## Crystals of space group R3m: calculated volume per atom, effective electron mass and minimum optical phonon frequency

For 18 crystals of space group R3m, the volume per atom, effective electron mass and minimum optical phonon frequency were calculated with r2SCAN, using the unnamed plane-wave code. The results are given in the following table.

\begin{tabular}{lrrr}
\hline
crystal & volume per atom (Å³) & electron mass (mₑ) & min. optical phonon at Γ (cm⁻¹) \\
\hline
Cd2SeS & 27.08 & 0.12 & 27.99 \\
ZnCd4Te3Se2 & 31.26 & 0.10 & 22.16 \\
Sc3GaInN5 & 11.22 & 0.56 & 84.87 \\
ZnAl3GaCdO8 & 10.20 & 0.32 & 153.05 \\
YSc2In2N5 & 12.51 & 0.58 & 80.57 \\
AlGa3InN5 & 11.98 & 0.17 & 71.62 \\
Al5Sb4As & 28.11 & 0.15 & 40.93 \\
Zn4CdSe2S3 & 21.93 & 0.16 & 33.74 \\
Al7Sb2As2P3 & 23.58 & 0.34 & 39.57 \\
Zn5Te2Se2S & 24.36 & 0.14 & 33.32 \\
Zn5Cd2S7 & 21.13 & 0.19 & 28.87 \\
Al3GaInAs5 & 23.92 & 0.10 & 41.79 \\
Zn2SeS & 21.13 & 0.17 & 45.57 \\
Al5Sb3P2 & 25.68 & 0.18 & 43.86 \\
Al2Ga2Sb3As & 27.49 & 0.13 & 40.09 \\
Al7Sb6As & 28.50 & 0.17 & 32.07 \\
ZnSiN2 & 10.45 & 0.25 & 173.43 \\
Ga3B2P5 & 16.73 & 0.41 & 68.94 \\
\hline
\end{tabular}

A tendency was apparent for the effective electron mass to be smaller in crystals whose volume per atom was larger. This did not hold for Al7Sb2As2P3 and AlGa3InN5. The volume per atom of Al7Sb2As2P3, 23.58 Å³, exceeded that of AlGa3InN5, 11.98 Å³, but the effective electron mass of Al7Sb2As2P3 was larger, at 0.34 mₑ against 0.17 mₑ. With values of volume per atom of 23.58 Å³ and 23.92 Å³, Al7Sb2As2P3 and Al3GaInAs5 were almost alike in this respect, yet their effective electron mass was clearly different: 0.34 mₑ for Al7Sb2As2P3 and 0.10 mₑ for Al3GaInAs5. Separating the 4 crystals that contain nitrogen from the others gave a mean effective electron mass of 0.39 mₑ for the former and 0.19 mₑ for the latter.

These results did not settle which of the crystals could actually be made. Some of them were purely hypothetical.